Calculated volume per atom, Poisson's ratio and band gap of 8 crystals that contain silicon (WC, SIESTA).

\begin{tabular}{lrrr}
\hline
crystal & volume per atom (Å³) & Poisson's ratio & band gap (eV) \\
\hline
SiSn3 (P-4m2) & 31.192 & 0.2677 & 0.0 \\
MoSi2 (I4/mmm) & 13.450 & 0.1586 & 0.0 \\
Si7C (P-43m) & 17.407 & 0.2317 & 0.0 \\
Si3Bi4 (P-43m) & 31.071 & 0.3169 & 0.0 \\
Si3As4 (P-43m) & 21.684 & 0.2392 & 0.4 \\
MgCdSi2As4 (I-4) & 23.991 & 0.3031 & 1.0 \\
SiC7 (P-43m) & 6.951 & 0.1256 & 2.6 \\
NbSi2 (I4/mmm) & 14.589 & 0.1962 & 0.0 \\
\hline
\end{tabular}

- Where the volume per atom is larger, the Poisson's ratio is mostly higher as well.
- The trend does not hold for SiSn3 and Si3Bi4. SiSn3 has the larger volume per atom, 31.192 Å³ against 31.071 Å³, but its Poisson's ratio is lower, 0.2677 against 0.3169.
- Of all entries, Si3Bi4 has the highest Poisson's ratio and SiC7 the lowest Poisson's ratio, at 0.3169 and 0.1256.